Table of crystals that contain platinum with their computed maximum atomic spin moments

What you see in the table are the maximum atomic spin moments of 10 crystals that contain platinum, calculated with r2SCAN using VASP 6.6.1. One thing to keep in mind is that the structures were relaxed with PBE before these calculations were done. Keep in mind that the mean atomic mass comes from the formula, not from the calculations.

| crystal | mean atomic mass (u) | max. spin moment of an atom (μB) |
|---|---|---|
| Pt3RhO8 (P2/m) | 68.0 | 0.5 |
| FePtB (Cm) | 87.2 | 2.9 |
| Fe3Co2Pt (P4/mmm) | 80.1 | 3.2 |
| Mn5Pd3Pt2 (P2/m) | 98.4 | 4.1 |
| Fe4Pt (I4/mmm) | 83.7 | 3.1 |
| La3GdPt4Bi4 (P-43m) | 182.5 | 6.8 |
| MnFe2Pt9 (P4/mmm) | 160.2 | 4.1 |
| Fe3Pt (Cu3Au type) | 90.7 | 3.0 |
| Ni9PtRu2 (P4/mmm) | 77.1 | 1.9 |
| FeCo2Pt (Cm) | 92.2 | 3.1 |

In general, a larger maximum atomic spin moment comes with a higher mean atomic mass in this table, with some exceptions. Not every pair fits. For Fe3Co2Pt the maximum atomic spin moment is 3.2 μB and for Fe3Pt it is 3.0 μB, so Fe3Co2Pt is ahead there. Its mean atomic mass, however, is lower: 80.1 u for Fe3Co2Pt, 90.7 u for Fe3Pt.